We calculated the maximum zone-centre phonon frequency without LO shift and bulk modulus for 11 crystals that contain lithium with PBE in VASP. The results are given in the table.

```
crystal              max. phonon at Γ, no LO shift (cm⁻¹)  bulk modulus (GPa)
Rb2LiFeF6 (P-3m1)                                     553                23.2
NaLiSiH6 (F-43m)                                     1898                30.0
Li4BrCl3 (Cmmm)                                       392                30.2
LiInTeO (Pmm2)                                        400                35.2
Li2S (antifluorite)                                   371                40.9
LiC (Immm)                                           1882                42.2
CsLi6BiO6 (R-3m)                                      528                78.4
LiBiO3 (R-3c)                                         585               105.7
Li2AlGaO4 (C2/m)                                      620               132.3
LiPt2 (cubic Laves)                                   264               137.1
KLiTa2O6 (Pmm2)                                       833               149.7
```

At one end of the range stood KLiTa2O6, with a bulk modulus of 149.7 GPa, the highest bulk modulus in the table. At the other end stood Rb2LiFeF6, with 23.2 GPa. Comparing the columns for bulk modulus and maximum zone-centre phonon frequency without LO shift revealed no clear tendency in either direction. Averaged over the 5 crystals that contain oxygen, the bulk modulus was 100.3 GPa. The remaining crystals averaged 50.6 GPa.